Calculations with WC in Quantum ESPRESSO supply the Fermi velocity and density of the 8 crystals of space group P6/mmm gathered in the following table. Unlike the other columns, the mean atomic mass comes from the formula, not from the calculations.

| crystal | mean atomic mass (u) | mean Fermi velocity (×10⁵ m/s) | density (g/cm³) |
|---|---|---|---|
| YB2 | 36.8 | 6.01 | 5.15 |
| Ti | 47.9 | 2.31 | 4.82 |
| SrGa2 | 75.7 | 5.24 | 5.01 |
| YGa2 | 76.1 | 6.36 | 6.22 |
| WSi2 | 80.0 | 8.24 | 9.56 |
| LaCu2 | 88.7 | 5.46 | 7.45 |
| LaAg2 | 118.2 | 4.11 | 8.39 |
| LaAu2 | 177.6 | 4.58 | 12.60 |

With 12.60 g/cm³, LaAu2 has the highest density in the table, and Ti has the lowest, at 4.82 g/cm³. A higher density is, for the most part, accompanied by a higher mean atomic mass. Against this tendency, YB2 has a higher density than Ti (5.15 g/cm³ against 4.82 g/cm³) but a lower mean atomic mass (36.8 u against 47.9 u). Density is mean atomic mass over volume per atom, so Ti, whose atoms occupy 16.50 Å³ against 11.88 Å³, is less dense than YB2 even though its atoms are heavier. In the series LaCu2 7.45 g/cm³, LaAg2 8.39 g/cm³, LaAu2 12.60 g/cm³, the density increases steadily from one member to the next.